Gold-doped crystals: distance to the site's neighbours, change in volume per atom, substitution energy and maximum gap near the Fermi level

The table holds 16 gold-doped crystals. It lists their distance to the site's neighbours, change in volume per atom, substitution energy and maximum gap near the Fermi level. The unnamed code was used to compute these with PBEsol.

| crystal | crystal structure | defect | mean distance to neighbours (Å) | change in volume (%) | substitution energy (eV) | max. gap near the Fermi level (eV) |
|---|---|---|---|---|---|---|
| CdS | R3m | Au-doped, −0.75% biaxial strain in the (111) plane, cell of 32 atoms | 2.4515 | -0.491 | 2.34 | 0.649 |
| LiTaO3 | R3c | Au-doped, cell of 70 atoms | 1.9930 | -0.316 | 11.39 | 1.878 |
| Ta2O5 | Cmmm | Au-doped, cell of 28 atoms | 1.9758 | -0.255 | 12.17 | 0.678 |
| Ag2SiTe3 | Cmc2_1 | Au-doped, cell of 36 atoms | 2.7122 | -0.204 | 0.20 | 0.367 |
| ZnTe | wurtzite | Au-doped, cell of 36 atoms | 2.6817 | 0.137 | 1.30 | 1.057 |
| AlAgO2 | P6_3/mmc | Au-doped, cell of 32 atoms | 2.0558 | 0.142 | 0.16 | 1.234 |
| ZnCd3Te2S2 | Cmm2 | Au-doped, cell of 32 atoms | 2.5932 | 0.335 | 1.79 | 0.359 |
| Mg3Zn3SeS5 | P3m1 | Au-doped, cell of 36 atoms | 2.5141 | 0.554 | 2.32 | 1.162 |
| ZnCu2SiSe4 | I-4 | Au-doped, cell of 32 atoms | 2.5298 | 0.718 | 1.62 | 0.459 |
| ZnS | R3m | Au-doped, cell of 30 atoms | 2.4274 | 0.746 | 2.66 | 1.570 |
| MgCN2 | P6_3/mmc | Au-doped, cell of 72 atoms | 2.3523 | 1.026 | 5.94 | 1.789 |
| AgCl | rock salt | Au-doped, cell of 32 atoms | 2.7762 | 1.223 | 1.11 | 0.350 |
| Si2N2O | Cmc2_1 | Au-doped, cell of 40 atoms | 2.0369 | 1.290 | 9.97 | 3.299 |
| Mg2ZnO3 | P2/m | Au-doped, cell of 48 atoms | 2.2822 | 1.969 | 4.90 | 0.789 |
| Si3N4 | P31c | Au-doped, cell of 28 atoms | 2.0669 | 2.875 | 9.54 | 1.594 |
| MgCdSiSnO6 | R3 | Au-doped, cell of 40 atoms | 2.3103 | 3.232 | 7.88 | 0.809 |

Crystals with a larger distance to the site's neighbours mostly have a smaller maximum gap near the Fermi level. This is a tendency, not a strict rule. Au-doped MgCN2 and Au-doped Ta2O5 go against this tendency. Au-doped MgCN2 has the larger distance to the site's neighbours, 2.3523 Å against 1.9758 Å. Yet its maximum gap near the Fermi level is larger, 1.789 eV against 0.678 eV. Au-doped ZnTe and Au-doped CdS are also an exception. Au-doped ZnTe has the larger distance to the site's neighbours, with 2.6817 Å against 2.4515 Å. Yet its maximum gap near the Fermi level is larger, with 1.057 eV against 0.649 eV. The largest maximum gap near the Fermi level belongs to Au-doped Si2N2O, with 3.299 eV. The smallest belongs to Au-doped AgCl, with 0.350 eV. Compare Au-doped AlAgO2 with Au-doped Si2N2O. Their distances to the site's neighbours are close, 2.0558 Å and 2.0369 Å. Their maximum gaps near the Fermi level are not, 1.234 eV and 3.299 eV. The mean maximum gap near the Fermi level is 2.227 eV for the 3 crystals that contain nitrogen. It is 0.874 eV for the others.

Each defect is neutral. Its energy assumes that atoms come from or go to the pure elements.